Calculated density of states near the Fermi level and volume per atom for crystals of two elements

This page collects the calculated density of states near the Fermi level and volume per atom of 12 crystals of two elements, obtained with revTPSS in VASP 6.6.1.

```
crystal    structure  DOS within 0.2 eV of the Fermi level (states/eV per atom)  volume per atom (Å³)
NiRu          P4/nmm                                                       1.31                12.018
WGe2          P6_222                                                       0.25                14.860
Ni2Si       P6_3/mmc                                                       0.55                10.562
NbRe2         I4/mmm                                                       0.81                15.635
Zr2Rh         I4/mcm                                                       1.39                19.405
Li3Au          Fm-3m                                                       0.33                15.289
PaN        rock salt                                                       0.59                14.957
NiPd         WC type                                                       1.82                12.776
SrAl2    cubic Laves                                                       0.50                23.194
InN        rock salt                                                       0.05                12.788
CoMo       CsCl type                                                       1.04                13.200
Ga5Hg          P-6m2                                                       0.34                18.659
```

Of all entries, NiPd has the highest density of states near the Fermi level (1.82 states/eV per atom) and InN the lowest density of states near the Fermi level (0.05 states/eV per atom). The density of states near the Fermi level says little about the volume per atom in this set of crystals.